### Crystals that contain tungsten: Debye temperatures

Calculations with r2SCAN in the unnamed plane-wave code provide the Debye temperatures of the 9 crystals that contain tungsten shown in the table below. It should be kept in mind that the mean atomic mass is determined by the formula, not by the calculations.

```json
[
  {"crystal": "WMo3O12", "structure": "Im-3m", "elastic Debye temperature (K)": 694.73, "mean atomic mass (u)": 41.5},
  {"crystal": "WO3", "structure": "ReO3 type", "elastic Debye temperature (K)": 613.56, "mean atomic mass (u)": 58.0},
  {"crystal": "WMoPb2O8", "structure": "I-4", "elastic Debye temperature (K)": 253.43, "mean atomic mass (u)": 68.5},
  {"crystal": "WMoC", "structure": "Pmn2_1", "elastic Debye temperature (K)": 517.11, "mean atomic mass (u)": 97.3},
  {"crystal": "WO", "structure": "Pm-3m", "elastic Debye temperature (K)": 425.70, "mean atomic mass (u)": 99.9},
  {"crystal": "WMo3", "structure": "P2/m", "elastic Debye temperature (K)": 437.81, "mean atomic mass (u)": 117.9},
  {"crystal": "W5Mo4", "structure": "P-3m1", "elastic Debye temperature (K)": 409.96, "mean atomic mass (u)": 144.8},
  {"crystal": "NbW4Mo", "structure": "C2/m", "elastic Debye temperature (K)": 391.29, "mean atomic mass (u)": 154.0},
  {"crystal": "Au4W", "structure": "I4/m", "elastic Debye temperature (K)": 168.84, "mean atomic mass (u)": 194.3}
]
```

Within this set, the highest Debye temperature belongs to WMo3O12 (694.73 K), while the lowest Debye temperature is found for Au4W (168.84 K). As a rule, though with some exceptions, the crystals with a higher mean atomic mass are those with a lower Debye temperature. WMo3 departs from this trend. Its mean atomic mass is higher than that of WMoPb2O8 (117.9 u against 68.5 u), yet its Debye temperature is higher (437.81 K against 253.43 K).